## Results for crystals of two elements: lattice thermal conductivity at 300 K and elastic constant C12

The following values are calculated, not measured: lattice thermal conductivity at 300 K and elastic constant C12 for 7 crystals of two elements, obtained with PBEsol in VASP 6.6.1.

```
crystal,structure,lattice thermal conductivity at 300 K (W/(m K)),C12 (GPa)
TiC,zinc blende,61.1,162.86
SnO2,I4_1/amd,19.7,71.62
SiC3,P-4m2,227.8,25.30
CO2,P4_12_12,46.0,24.39
BaS,rock salt,7.2,17.56
K2O,antifluorite,3.5,12.98
SiSe2,I-42d,4.8,-1.92
```

On the whole, the lattice thermal conductivity at 300 K follows the elastic constant C12: where the elastic constant C12 is higher, the lattice thermal conductivity at 300 K is usually higher too. One departure from the trend: TiC has a higher elastic constant C12 than SiC3 (162.86 GPa versus 25.30 GPa), while its lattice thermal conductivity at 300 K is lower (61.1 W/(m K) versus 227.8 W/(m K)). The elastic constant C12 ranges from -1.92 GPa for SiSe2 to 162.86 GPa for TiC.